The table lists the volume per atom and minimum direct gap of 8 crystals that contain titanium. We calculate all values with PBEsol in VASP 6.6.1.

```
crystal,volume per atom (Å³),minimum direct gap (eV)
TiTe2O6 (P2_1/c),16.11,2.96
BaTiF6 (R-3m),14.07,4.59
TiGe2SnO6 (R3m),12.83,1.96
Ti2GeSnO6 (P4/mmm),11.60,1.37
CaTi2ZnO6 (P4/mmm),11.16,1.10
Sr3HfTi2O9 (P4/mmm),12.51,2.06
Li4TiS4 (I-42m),19.93,2.79
Ti2SnPb3O9 (Cmm2),12.96,2.27
```

A larger minimum direct gap mostly goes with a larger volume per atom in this set. The trend does not hold for BaTiF6 and Li4TiS4. Although the minimum direct gap of BaTiF6 is larger (4.59 eV against 2.79 eV), its volume per atom is smaller (14.07 Å³ against 19.93 Å³).